**Computed electron affinity and band gap of films with (10-11) faces**

The following 6 films with (10-11) faces were calculated with PBEsol. The program was VASP. The table shows their electron affinity and band gap. Each structure had first been relaxed with a different method, PBE.

```
crystal          crystal structure    film  electron affinity (eV)  band gap (eV)
Li6TeO6(10-11)                 R-3   5.0 Å                   2.053          2.677
Li3Bi(10-11)              P6_3/mmc  11.2 Å                   2.697          0.583
BaCd2As2(10-11)              P-3m1  10.6 Å                   3.252          0.531
Al2O3(10-11)                  R-3c   6.0 Å                   3.478          4.694
TiO2(10-11)                 P3_121   3.9 Å                   4.877          2.595
GeO2(10-11)                 P3_221  10.5 Å                   6.703          0.916
```

The band gap reaches its maximum for Al2O3(10-11) and its minimum for BaCd2As2(10-11). The two values are 4.694 eV and 0.531 eV. Knowing the electron affinity of a crystal in this table does not tell us much about its band gap.